# Band gaps across crystals of space group C222

Below are calculated band gaps for 8 crystals of space group C222. Method: mBJ, program: VASP 6.6.1. All structures come from an earlier relaxation with PBEsol. No calculation is behind the mean atomic mass. It is read off the formula.

```
crystal,band gap (eV),mean atomic mass (u)
W2MoSi6,0.00,70.2
Hf2SnO6,6.07,63.5
Hf2CO6,6.65,51.7
Zr2HfTiO8,4.01,44.7
ZrSi2O6,6.50,27.0
TiSi2O6,5.06,22.2
ZnBe2H6,6.89,9.9
MgBe2H6,6.91,5.4
```

On the whole, band gap goes down as mean atomic mass goes up: where the mean atomic mass is higher, the band gap tends to be smaller. Compare Hf2CO6 and TiSi2O6: Hf2CO6 has a mean atomic mass of 51.7 u and TiSi2O6 one of 22.2 u, so Hf2CO6 has the higher mean atomic mass. Its band gap is larger, though: 6.65 eV for Hf2CO6, 5.06 eV for TiSi2O6.

A further exception: Hf2SnO6 has a higher mean atomic mass than Zr2HfTiO8 (63.5 u and 44.7 u), and still its band gap of 6.07 eV is larger than the 4.01 eV of Zr2HfTiO8. The band gap runs from 0.00 eV for W2MoSi6 up to 6.91 eV for MgBe2H6.